# Computed band gap, electron affinity and ionisation energy for a set of films with (11-20) faces that contain germanium

We calculated the band gap, electron affinity and ionisation energy of 13 films with (11-20) faces that contain germanium with r2SCAN in VASP 6.6.1. The results are collected in the table below. The crystal structures were relaxed beforehand with a different method, PBE.

```
crystal	crystal structure	film	band gap (eV)	electron affinity (eV)	ionisation energy (eV)
SnGeSiC(11-20)	P3m1	7.5 Å	0.3	4.4	4.732
GeSn(11-20)	R-3m	8.8 Å, H-capped	0.5	4.2	4.657
Ge3C(11-20)	R3m	3.7 Å	0.6	4.2	4.769
GePb3C2(11-20)	P3m1	4.0 Å	0.6	4.2	4.797
GeTe(11-20)	R3m	8.5 Å	0.8	4.1	4.868
GeSnSe2(11-20)	R3m	8.2 Å	1.1	4.0	5.014
Ge2SnTeSe2(11-20)	P3m1	4.2 Å	1.2	3.9	5.130
SiGe5(11-20)	P3m1	8.1 Å, H-capped	1.3	3.3	4.676
SiGe(11-20)	wurtzite	11.9 Å, H-capped	1.4	3.2	4.669
Si5Ge(11-20)	P3m1	7.8 Å, H-capped	1.5	3.4	4.877
Si2Ge(11-20)	P3m1	7.9 Å, H-capped	1.5	3.3	4.824
Si2GeSn(11-20)	P3m1	8.2 Å, H-capped	1.6	3.3	4.913
Si2Ge3Sn(11-20)	P3m1	4.1 Å, H-capped	2.2	3.0	5.183
```

The electron affinity and the band gap tend to move in opposite directions: a larger electron affinity usually goes with a smaller band gap. Compare Si5Ge(11-20) and SiGe5(11-20). Si5Ge(11-20) has the larger electron affinity, 3.4 eV against 3.3 eV. Its band gap, however, is larger: 1.5 eV against 1.3 eV. For the 3 crystals that contain carbon, the mean band gap is 0.5 eV, compared with 1.3 eV for the others.